Crystals of space group C2/m: net spin moment per atom and density of states near the Fermi level

For 7 crystals of space group C2/m, the net spin moment per atom and density of states near the Fermi level were computed at the vdW-DF-C09 level with SIESTA. The results are collected in the table. The geometries used here had been relaxed with PBE. The mean atomic mass is not a result of the calculations but follows directly from the formula.

```
crystal     net moment per atom (μB)  DOS within 0.2 eV of the Fermi level (states/eV per atom)  mean atomic mass (u)
FeNi                             1.6                                                      0.878                  57.3
Cr2FeSe2S2                       0.3                                                      0.555                  54.6
Fe2Co2Ni                         1.8                                                      0.964                  57.6
Co2Cu4Ag                         0.5                                                      0.823                  68.6
ZrHf2CrC4                        0.2                                                      0.358                  68.5
Mg3CuO4                          0.1                                                      0.355                  25.1
Co6Pd                            1.5                                                      1.137                  65.7
```

The net spin moment per atom ranges from 0.1 μB for Mg3CuO4 to 1.8 μB for Fe2Co2Ni. Crystals with a higher density of states near the Fermi level tend to have a larger net spin moment per atom as well. Against this trend, the net spin moment per atom of Co6Pd (1.5 μB) is smaller than that of FeNi (1.6 μB), even though the density of states near the Fermi level of Co6Pd (1.137 states/eV per atom) is higher than that of FeNi (0.878 states/eV per atom).